All values in the table are calculated results: the maximum atomic spin moment, change in volume per atom, gap between filled and empty levels and distance to the site's neighbours of 10 point defects in crystals that contain gallium, obtained with r2SCAN in VASP.

```
crystal     crystal structure                      defect  max. spin moment of an atom (μB)  change in volume (%)  gap between filled and empty levels (eV)  mean distance to neighbours (Å)
Al5GaN6                    R3                     16.7% C                             0.330                  3.09                                       0.0                           1.9831
GaAl3N4                    Pm  Cd-doped, cell of 32 atoms                             0.387                  3.01                                       0.2                           2.1900
GaSb              zinc blende  Ru-doped, cell of 32 atoms                             0.563                 -0.49                                       0.0                           2.5519
Al2Ga3N5                I-4m2                      25% Zn                             0.136                  1.53                                       0.0                           2.0186
YSc2GaN4                 Pmmm  Si-doped, cell of 32 atoms                             0.096                  5.51                                       0.0                           2.5114
GaInO3                    R32  Mg-doped, cell of 40 atoms                             0.065                 -1.16                                       0.0                           2.1248
Sc2AlGaO6                  Cm                      25% Mg                             0.591                 -1.24                                       0.5                           1.9611
AlGa5N6                    R3   C-doped, cell of 48 atoms                             0.207                  0.49                                       0.0                           1.9609
GaN                  wurtzite  Na-doped, cell of 36 atoms                             0.304                  1.99                                       0.0                           2.2257
Al2Ga2SiO8                 Cm                     12.5% N                             0.572                  2.23                                       1.1                           1.8740
```

The largest maximum atomic spin moment we found belongs to Sc2AlGaO6 with 25% Mg, at 0.591 μB. The smallest belongs to Mg-doped GaInO3, at 0.065 μB. When we compare the gap between filled and empty levels with the maximum atomic spin moment, we see that a larger gap between filled and empty levels usually comes with a larger maximum atomic spin moment. Cd-doped GaAl3N4 and Ru-doped GaSb depart from this pattern. The gap between filled and empty levels is larger for Cd-doped GaAl3N4 (0.2 eV) than for Ru-doped GaSb (0.0 eV), yet the maximum atomic spin moment of Cd-doped GaAl3N4, at 0.387 μB, is smaller than the 0.563 μB found for Ru-doped GaSb.